This table lists the density and shear modulus of 10 crystals of space group P2_13. The values were calculated with PET-OMAD-S in UPET 0.3.1.

\begin{tabular}{lrr}
\hline
crystal & density (g/cm³) & shear modulus (GPa) \\
\hline
PdSeS & 6.67 & 19 \\
PtBiSe & 12.00 & 35 \\
ZrSO & 5.07 & 52 \\
GaPt & 14.94 & 54 \\
TiSO & 4.12 & 56 \\
NiAsS & 6.21 & 65 \\
IrSbTe & 11.11 & 76 \\
IrSbSe & 11.04 & 77 \\
IrSbS & 10.51 & 87 \\
ReSi & 13.20 & 96 \\
\hline
\end{tabular}

I could not find a clear trend between the density and the shear modulus in this table. I split the table into two groups. The 5 crystals that contain sulfur have a mean density of 6.52 g/cm³. For the rest, the mean is 12.46 g/cm³. One element changes down its group in the series IrSbS 10.51 g/cm³, IrSbSe 11.04 g/cm³, IrSbTe 11.11 g/cm³. Along this series, the density grows at each step.